**Calculated volume per atom, formation energy and density of crystals that contain selenium**

This table covers 8 crystals that contain selenium. For each one it gives the volume per atom, formation energy and density. We calculated these with MACE-MPA-0, using MACE 0.3.16.

```
crystal	volume per atom (Å³)	formation energy (eV/atom)	density (g/cm³)
AlInAg2Se4 (I-4)	27.16	-0.5396	5.1
PdSnSe (P2_13)	21.87	-0.4845	7.7
GaInSe3 (R3c)	24.61	-0.4162	5.7
Zr3HfSe8 (Cmmm)	23.28	-1.0470	6.4
SrNbSeO2 (P4/mmm)	17.71	-2.1571	5.5
CdHgSeS (P3m1)	28.64	-0.3940	6.1
TiNbSe4 (P-4m2)	21.44	-0.5809	5.9
Zn2Hg3Te3Se2 (R3m)	31.63	-0.3136	6.7
```

The volume per atom and the formation energy tend to rise together. A crystal with a larger volume per atom usually has a higher formation energy too. An exception is AlInAg2Se4. Its volume per atom is larger than that of PdSnSe, at 27.16 Å³ against 21.87 Å³. Its formation energy is lower, though, at -0.5396 eV/atom against -0.4845 eV/atom. Of all the crystals, Zn2Hg3Te3Se2 has the largest volume per atom (31.63 Å³). SrNbSeO2 has the smallest volume per atom (17.71 Å³).